The table below lists the effective electron mass and lattice parameter a of 13 crystals of space group Fm-3m that contain fluorine, as calculated with r2SCAN in VASP.

| crystal | electron mass (mₑ) | a (Å) |
|---|---|---|
| Rb2MnF6 | 3.15 | 8.4535 |
| K2NaRhF6 | 2.03 | 8.3229 |
| Na2MnF6 | 1.93 | 7.5766 |
| KSbF6 | 1.07 | 9.0175 |
| Li3InF6 | 0.70 | 7.9461 |
| Na3TlF6 | 0.66 | 8.5727 |
| LuYF6 | 0.64 | 8.6275 |
| Tl2SnF6 | 0.64 | 8.6535 |
| Na3YF6 | 0.61 | 8.5964 |
| Rb2NaInF6 | 0.58 | 8.6496 |
| K3MoF6 | 0.57 | 8.9997 |
| K2SiF6 | 0.56 | 8.0167 |
| Tl2SiF6 | 0.54 | 8.4179 |

In this table, the effective electron mass and the lattice parameter a show no clear relation to each other. The largest effective electron mass in the table belongs to Rb2MnF6 (3.15 mₑ), the smallest to Tl2SiF6 (0.54 mₑ).